# Crystals of space group P4/mmm, Poisson's ratio, elastic constant C33 and bulk modulus

This entry collects Poisson's ratio, elastic constant C33 and bulk modulus of 13 crystals of space group P4/mmm. We calculated everything with MACE-MPA-0, using MACE.

| crystal | Poisson's ratio | C33 (GPa) | bulk modulus (GPa) |
|---|---|---|---|
| GaAu5P | 0.463 | 110.74 | 92.38 |
| SrNb2PbO6 | 0.351 | 280.47 | 172.35 |
| TiNbN2 | 0.325 | 578.65 | 279.60 |
| SrNbSeO2 | 0.319 | 133.54 | 100.11 |
| TiRu2W | 0.309 | 496.36 | 279.30 |
| Sr2NbPbO6 | 0.304 | 242.77 | 114.39 |
| FeNi2Pd | 0.291 | 294.37 | 186.02 |
| FeCoNi2 | 0.288 | 302.94 | 198.89 |
| Ba2HfRuO6 | 0.285 | 277.26 | 164.00 |
| Al4CuRu | 0.270 | 290.56 | 117.86 |
| NaGdGa6 | 0.266 | 68.97 | 45.58 |
| SrCaCu2O4 | 0.263 | 172.40 | 112.90 |
| La2PN | 0.247 | 165.69 | 85.53 |

- Roughly speaking, elastic constant C33 follows bulk modulus: a higher bulk modulus mostly goes with a higher elastic constant C33.
- Compare GaAu5P with La2PN: bulk modulus is 92.38 GPa and 85.53 GPa, elastic constant C33 is 110.74 GPa and 165.69 GPa. So GaAu5P has the higher bulk modulus but the lower elastic constant C33.
- The elastic constant C33 of TiNbN2 is highest in the table at 578.65 GPa, while that of NaGdGa6 is lowest at 68.97 GPa.